**Table of density of states near the Fermi level, maximum shift of a host atom and defect formation energy for point defects in crystals that contain molybdenum**

The table lists 14 point defects in crystals that contain molybdenum. For each, it gives the density of states near the Fermi level, maximum shift of a host atom and defect formation energy. All values were calculated with PBEsol in the unnamed code.

| crystal | crystal structure | defect | DOS within 0.4 eV of the Fermi level (states/eV per atom) | max. shift of a host atom (Å) | defect formation energy (eV) |
|---|---|---|---|---|---|
| Hf2WMoO10 | Cm | O vacancy (site 7 of 8), cell of 27 atoms | 0.113 | 0.373 | 3.272 |
| WMoC2 | Pmm2 | C interstitial, cell of 33 atoms | 0.198 | 0.059 | 4.085 |
| MoSiGe | I4mm | C interstitial, cell of 28 atoms | 0.223 | 0.207 | 3.916 |
| Ba2MoO4 | I4/mmm | B interstitial, cell of 36 atoms | 0.355 | 0.203 | 6.692 |
| TaWMoP3 | P3m1 | W vacancy, cell of 23 atoms | 0.394 | 0.091 | 2.186 |
| TiMoN2 | C2/m | N vacancy (next to 2 Mo and 4 Ti), cell of 31 atoms | 0.410 | 0.075 | 3.358 |
| W2Mo | CdI2 type | W-on-Mo antisite, cell of 27 atoms | 0.516 | 0.003 | 0.007 |
| Al2WMo5 | P-4m2 | Mo vacancy (site 1 of 2), cell of 31 atoms | 0.521 | 0.074 | 3.577 |
| InMo6As | Pm-3 | O interstitial, cell of 33 atoms | 0.568 | 0.305 | 0.878 |
| NiMoP | P-62m | P-on-Mo antisite, cell of 27 atoms | 0.571 | 0.386 | 2.189 |
| WMo3 | P4/mmm | H interstitial, cell of 33 atoms | 0.607 | 0.087 | 0.550 |
| TaV4Mo | F-43m | V-on-Ta antisite, cell of 24 atoms | 0.702 | 0.025 | 0.740 |
| OsMo3 | Pm-3n | O interstitial, cell of 33 atoms | 0.891 | 0.225 | -0.274 |
| CoRuMo2 | P4/mmm | Ru-on-Mo antisite, cell of 32 atoms | 0.927 | 0.053 | -0.034 |

The P-on-Mo antisite in NiMoP has the largest maximum shift of a host atom in the table, at 0.386 Å. The W-on-Mo antisite in W2Mo has the smallest, at 0.003 Å. The maximum shift of a host atom and the density of states near the Fermi level show no clear relation in this table. Defects are treated as neutral. Any atom added or removed is exchanged with its pure element.